Each row of the table is one of 10 point defects in crystals that contain hydrogen. The columns give the maximum gap near the Fermi level and substitution energy from PBE calculations. VASP was used for all of them.

```
crystal    crystal structure                                                                defect  max. gap near the Fermi level (eV)  substitution energy (eV)
Na2HCl                  C2/m  S-doped, +0.5% biaxial strain in the (10-10) plane, cell of 36 atoms                                3.51                      3.28
Sc2H3F3                  R32                                             O-doped, cell of 32 atoms                                1.69                      2.57
Ca2HN                  P-3m1                                             C-doped, cell of 36 atoms                                0.68                      3.93
NaTeHO4               P2_1/c                                            Hg-doped, cell of 28 atoms                                1.54                      3.57
MgH2SeO5                C2/c                                             S-doped, cell of 36 atoms                                3.54                     -3.20
LiH                rock salt                                            Mn-doped, cell of 54 atoms                                1.94                      1.63
Li4ZnH3N3               Imm2                                            In-doped, cell of 44 atoms                                1.54                      1.84
CsAlH4                  Pnma                                            Co-doped, cell of 24 atoms                                2.27                      0.77
CsHF2                 I4/mcm                                            Rb-doped, cell of 32 atoms                                6.52                      0.06
AlGaH6                  Imma                                            Sn-doped, cell of 32 atoms                                0.46                      2.25
```

Of all crystals in the table, Rb-doped CsHF2 has the largest maximum gap near the Fermi level, at 6.52 eV. The smallest maximum gap near the Fermi level belongs to Sn-doped AlGaH6, at 0.46 eV. The maximum gap near the Fermi level and the substitution energy tend to move in opposite directions. A larger maximum gap near the Fermi level mostly comes with a lower substitution energy. S-doped Na2HCl and In-doped Li4ZnH3N3 do not fit the tendency. S-doped Na2HCl has a larger maximum gap near the Fermi level (3.51 eV, against 1.54 eV for In-doped Li4ZnH3N3). Its substitution energy is higher all the same (3.28 eV, against 1.84 eV). S-doped Na2HCl and S-doped MgH2SeO5 are a useful pair. They share nearly the same maximum gap near the Fermi level (3.51 eV and 3.54 eV). Yet their substitution energy is clearly different (3.28 eV and -3.20 eV).

The defect energies use the pure elements as the source and sink of atoms. The defects themselves are neutral.